Bulk modulus, formation energy and longitudinal speed of sound in a set of crystals that contain tantalum

Below are the bulk modulus, formation energy and longitudinal speed of sound of 18 crystals that contain tantalum. They were calculated with SevenNet-0+D3(BJ). The program was SevenNet. The formula of each crystal gives its mean atomic mass. No calculation is involved in that value.

| crystal | bulk modulus (GPa) | mean atomic mass (u) | formation energy (eV/atom) | longitudinal speed of sound (km/s) |
|---|---|---|---|---|
| ScTaPb2O6 (Amm2) | 112.43 | 74 | -2.45 | 4.5 |
| BaTaNO2 (P4mm) | 151.83 | 73 | -2.45 | 5.7 |
| La2LuTaO7 (Cmmm) | 138.70 | 68 | -3.40 | 5.4 |
| TaPbSbO6 (F-43m) | 186.60 | 67 | -1.95 | 5.8 |
| SrTaNO2 (P4mm) | 166.27 | 63 | -2.48 | 6.1 |
| La2YTaO7 (Cmmm) | 137.11 | 60 | -3.42 | 5.8 |
| Ta5NbO15 (P1) | 124.32 | 59 | -2.76 | 5.1 |
| TaCuO3 (R-3c) | 218.42 | 58 | -2.03 | 5.9 |
| Ba2TaAlO6 (Fm-3m) | 160.32 | 58 | -3.13 | 6.1 |
| SrHfTaNbO8 (Cm) | 71.53 | 56 | -3.01 | 4.2 |
| YTaO4 (P2_1) | 159.08 | 56 | -3.27 | 5.8 |
| TaIn2SbO8 (Cm) | 93.02 | 55 | -1.89 | 4.4 |
| SrTaSbO6 (F-43m) | 188.08 | 54 | -2.45 | 7.1 |
| TaGaO4 (C2/m) | 172.90 | 52 | -2.49 | 6.1 |
| YScTa2O8 (P2) | 133.23 | 52 | -3.30 | 5.4 |
| Sr2ScTaO6 (C2/m) | 151.84 | 50 | -3.34 | 5.9 |
| TaNbGa2O8 (P2) | 189.65 | 45 | -2.42 | 6.4 |
| TaNbAl2O8 (Cm) | 181.83 | 38 | -2.90 | 7.3 |

Crystals with a higher longitudinal speed of sound mostly have a higher bulk modulus as well. Compare Ba2TaAlO6 with TaPbSbO6. The longitudinal speed of sound is higher for Ba2TaAlO6 (6.1 km/s against 5.8 km/s). The bulk modulus is lower for Ba2TaAlO6 (160.32 GPa against 186.60 GPa). This runs against the tendency. No crystal in the table has a bulk modulus above that of TaCuO3, which is 218.42 GPa. None has a bulk modulus below that of SrHfTaNbO8, which is 71.53 GPa.